Transverse speed of sound and entropy at 298 K of crystals that contain aluminium

The table below lists the transverse speed of sound and entropy at 298 K of 8 crystals that contain aluminium, all calculated with PET-OMAD-S in UPET.

| crystal | structure | transverse speed of sound (km/s) | entropy at 298 K (J/(K·mol of atoms)) |
|---|---|---|---|
| ScAl3N4 | Cm | 4.8 | 12 |
| LiScAl6 | Fm-3m | 4.5 | 24 |
| V2Al | I4/mmm | 3.4 | 25 |
| Al4Rh3Ir | Im-3m | 3.3 | 26 |
| Al4Cu | I4/mmm | 3.0 | 29 |
| Al3InAs4 | P-43m | 2.7 | 31 |
| Al2Cu | Cmcm | 2.7 | 31 |
| Al2Pt | antifluorite | 2.4 | 29 |

The transverse speeds of sound and entropies at 298 K broadly run against each other: where the transverse speed of sound is higher, the entropy at 298 K is mostly lower. The trend does not hold for Al3InAs4 and Al2Pt. Although the transverse speed of sound of Al3InAs4 is higher (2.7 km/s compared with 2.4 km/s), its entropy at 298 K of 31 J/(K·mol of atoms) is higher than the 29 J/(K·mol of atoms) of Al2Pt. Among the crystals listed, ScAl3N4 has the highest transverse speed of sound, at 4.8 km/s, while Al2Pt has the lowest, at 2.4 km/s.